Density of states near the Fermi level, formation energy and net spin moment per atom across crystals that contain iron

Calculated density of states near the Fermi level, formation energy and net spin moment per atom for 10 crystals that contain iron. Method: LDA. Code: VASP 6.6.1. Mean atomic mass was taken from the chemical formula. No calculation involved.

| crystal | DOS within 0.2 eV of the Fermi level (states/eV per atom) | formation energy (eV/atom) | net moment per atom (μB) | mean atomic mass (u) |
|---|---|---|---|---|
| TiFeO3 (R3c) | 0.537 | −2.51 | 0.796 | 30 |
| MnFe2Ni3 (P4/mmm) | 1.174 | −0.01 | 0.930 | 57 |
| Fe3Ni4Pt (I4/mmm) | 0.909 | −0.06 | 1.308 | 75 |
| Fe3Pd4Pt (I4/mmm) | 0.868 | −0.03 | 1.321 | 99 |
| FeRu (Cmmm) | 1.376 | 0.35 | 1.329 | 78 |
| FeRh (Cmmm) | 1.393 | 0.21 | 1.470 | 79 |
| MnFe3NiPt (P3m1) | 1.288 | 0.07 | 1.494 | 79 |
| Fe7Ru (Im-3m) | 1.222 | 0.09 | 1.837 | 61 |
| Fe4As (Pm-3m) | 1.334 | 1.07 | 1.850 | 60 |
| FeCo (Cmmm) | 1.219 | 0.06 | 2.016 | 57 |

Crystals with a larger net spin moment per atom mostly have a higher formation energy too. Not without exceptions. FeCo is an exception with respect to FeRu. Its net spin moment per atom is larger (2.016 μB against 1.329 μB), but its formation energy is lower (0.06 eV/atom against 0.35 eV/atom).